For 12 crystals that contain fluorine, we calculated the Poisson's ratio, elastic constant C11 and Young's modulus with AM05, running SIESTA. Here is what came out.

| crystal | structure | Poisson's ratio | C11 (GPa) | Young's modulus (GPa) |
|---|---|---|---|---|
| TiSF2 | P4/mmm | 0.2767 | 236 | 131.0 |
| HfSF2 | P4/mmm | 0.2954 | 259 | 127.9 |
| ZrSF2 | P4/mmm | 0.3035 | 216 | 104.4 |
| Cd2NF | R-3m | 0.3487 | 163 | 88.3 |
| CaClF | P4/nmm | 0.2819 | 98 | 72.2 |
| PbClF | P4/nmm | 0.3362 | 86 | 55.9 |
| SnClF | P4/nmm | 0.3324 | 89 | 54.4 |
| BaClF | P4/nmm | 0.3098 | 79 | 53.6 |
| LiBiF6 | R-3 | 0.2717 | 64 | 50.3 |
| CsPbIF2 | P4/mmm | 0.3266 | 68 | 31.3 |
| Cs2PtF6 | Fm-3m | 0.3052 | 23 | 17.7 |
| Cs2CrF6 | Fm-3m | 0.3582 | 23 | 12.5 |

As a rough rule here, the higher the elastic constant C11, the higher the Young's modulus. Compare HfSF2 with TiSF2. The elastic constant C11 is higher for HfSF2 (259 GPa against 236 GPa), but the Young's modulus of HfSF2 is lower (127.9 GPa against 131.0 GPa). For the 3 crystals that contain sulfur, the elastic constant C11 comes to 237 GPa on average, against 77 GPa for the remaining ones.